The table lists the volume per atom, minimum optical phonon frequency and density of 10 crystals that contain indium. All values were calculated with PET-MAD-S 1.6 in UPET.

```
crystal                volume per atom (Å³)  min. optical phonon at Γ (cm⁻¹)  density (g/cm³)
Sc2AlIn3N6 (C2/m)                     11.42                            137.0              6.6
Ga2InSb3 (I-4m2)                      30.90                             48.4              5.5
InB3As4 (P-43m)                       17.10                            102.7              5.4
InAuS2 (P3m1)                         24.49                             24.9              6.4
InBN2 (P3m1)                          10.55                            183.9              6.0
Na2ScInF6 (Fm-3m)                     18.05                           −131.9              2.9
Cs3RbLi2In2Br12 (R3m)                 32.68                            −25.6              4.3
AlGa2In3N6 (Cm)                       13.19                             93.0              6.2
InCu7 (Fm-3m)                         12.69                             90.6              9.2
InCuTe2 (I-42d)                       30.27                             52.5              5.9
```

Of all entries, InBN2 has the highest minimum optical phonon frequency: 183.9 cm⁻¹. At the other end is Na2ScInF6, with −131.9 cm⁻¹. The minimum optical phonon frequency and the volume per atom tend to move in opposite directions. A higher minimum optical phonon frequency usually comes with a smaller volume per atom. Not every pair fits. For Ga2InSb3 the minimum optical phonon frequency is 48.4 cm⁻¹ and the volume per atom is 30.90 Å³. For Na2ScInF6 they are −131.9 cm⁻¹ and 18.05 Å³. The volume per atom of Ga2InSb3 is larger, although its minimum optical phonon frequency is higher. Split the table. The 3 crystals that contain nitrogen average 138.0 cm⁻¹ in minimum optical phonon frequency. The others average 23.1 cm⁻¹. The table marks imaginary frequencies with a negative sign. One such frequency is enough: the structure is not stable in this form.